Calculated maximum gap near the Fermi level and maximum atomic spin moment for 14 point defects in crystals that contain sodium are tabulated here. Method: HSE06@PBE, program: GPAW. Relaxation was done separately, with r2SCAN, ahead of these calculations.

| crystal | crystal structure | defect | max. gap near the Fermi level (eV) | max. spin moment of an atom (μB) |
|---|---|---|---|---|
| Na2SO4 | Fddd | Pt-doped, cell of 28 atoms | 2.882 | 0.748 |
| NaNO2 | Imm2 | N vacancy, cell of 31 atoms | 2.812 | 0.313 |
| RbNa2BO3 | Pmmn | Si-doped, cell of 28 atoms | 1.954 | 0.178 |
| Na2MgSe2 | Ibam | P-doped, cell of 30 atoms | 1.315 | 0.251 |
| NaCl | rock salt | Cl interstitial, cell of 33 atoms | 3.293 | 0.217 |
| NaReO4 | I4_1/a | 6.25% N | 2.264 | 0.247 |
| Na2MoO4 | spinel | F-doped, cell of 28 atoms | 3.402 | 0.667 |
| NaAlI4 | Pnma | I vacancy (site 1 of 3), cell of 23 atoms | 1.629 | 0.205 |
| Na2PdC2 | P-3m1 | C vacancy, cell of 29 atoms | 1.092 | 0.296 |
| Na4HgP2 | R-3m | P interstitial, cell of 29 atoms | 0.888 | 0.146 |
| KNaCl2 | P4/mmm | Te-doped, cell of 32 atoms | 2.842 | 0.360 |
| NaNO3 | R-3c | Hg-doped, cell of 40 atoms | 2.650 | 0.332 |
| NaPSe2 | C2/m | P-on-Se antisite (4-fold site), cell of 32 atoms | 0.759 | 0.123 |
| Na3SbO4 | P2/c | 6.25% N | 2.466 | 0.291 |

As a rule, though not without exceptions, a crystal with a larger maximum atomic spin moment also has a larger maximum gap near the Fermi level. The comparison between the C vacancy in Na2PdC2 and the Cl interstitial in NaCl breaks the pattern. The maximum atomic spin moment is 0.296 μB for the C vacancy in Na2PdC2 and 0.217 μB for the Cl interstitial in NaCl, but the maximum gap near the Fermi level of the C vacancy in Na2PdC2, 1.092 eV, is smaller than the 3.293 eV found for the Cl interstitial in NaCl. The maximum gap near the Fermi level spans 0.759 eV (the P-on-Se antisite in NaPSe2) to 3.402 eV (F-doped Na2MoO4). Crystals that contain oxygen, 7 in all, show a mean maximum gap near the Fermi level of 2.633 eV. For the others the mean is 1.688 eV.